We calculated formation energy and net spin moment per atom for 9 crystals that contain nickel with PBE+U, using VASP 6.6.1, and put the results in the table below. Just to be clear, the mean atomic mass comes from the formula, not from the calculations.

\begin{tabular}{lrrrr}
\hline
crystal & structure & formation energy (eV/atom) & mean atomic mass (u) & net moment per atom (μB) \\
\hline
K2NaNi2F7 & I4/mmm & -2.69 & 29.3 & 0.00 \\
K2ZrNi3F12 & R-3m & -2.98 & 31.9 & 0.11 \\
CrFe4NiO8 & Imm2 & -1.62 & 33.0 & 1.00 \\
MnNiAg2O4 & C2/c & -1.01 & 49.2 & 0.31 \\
FeNiAg2O4 & C2/c & -0.89 & 49.3 & 0.43 \\
Cs4SrNi3F12 & R-3m & -2.92 & 51.2 & 0.30 \\
BaLaNi2O5 & P4/mmm & -2.30 & 52.6 & 0.33 \\
Cs3Ni2F7 & I4/mmm & -2.65 & 54.1 & 0.00 \\
Cs2TlNiF6 & Fm-3m & -2.52 & 64.3 & 0.12 \\
\hline
\end{tabular}

The 4 crystals that contain oxygen have a mean net spin moment per atom of 0.52 μB, the rest 0.11 μB. Roughly speaking, crystals with a larger net spin moment per atom tend to have a higher formation energy too. One exception is Cs4SrNi3F12 against Cs3Ni2F7: Cs4SrNi3F12 has the larger net spin moment per atom (0.30 μB versus 0.00 μB), but its formation energy is lower, -2.92 eV/atom versus -2.65 eV/atom.